## Calculated Young's modulus, longitudinal speed of sound and elastic constant C13 for crystals that contain lutetium

This table covers 8 crystals that contain lutetium. Its columns give the Young's modulus, longitudinal speed of sound and elastic constant C13. The numbers come from PBEsol calculations run in VASP.

```
crystal    structure  Young's modulus (GPa)  longitudinal speed of sound (km/s)  C13 (GPa)
LuYO3            R32                 178.18                                 5.7      99.99
RbLuSe2         R-3m                  63.56                                 3.5      23.56
CsLuF4          R-3m                  70.52                                 3.9      35.12
LuOF            R-3m                 181.05                                 5.1     111.02
LuBO3           R-3c                 173.68                                 5.9     111.16
Lu2ScAlO6     P4/mmm                 277.25                                 6.6      88.94
Lu2InN3        P-3m1                 275.82                                 5.5      94.34
LuTlS2          R-3m                  78.79                                 3.5      34.54
```

There is a tendency in the table. Crystals with a higher elastic constant C13 generally show a higher longitudinal speed of sound. It holds for most crystals, but not necessarily for all. Take LuOF and Lu2ScAlO6 as a counterexample. Their elastic constant C13 values are 111.02 GPa and 88.94 GPa. Their longitudinal speed of sound values are 5.1 km/s and 6.6 km/s. So LuOF has the higher elastic constant C13, but its longitudinal speed of sound is lower. Take the 4 crystals that contain oxygen. Their elastic constant C13 averages 102.78 GPa. The other crystals average 46.89 GPa.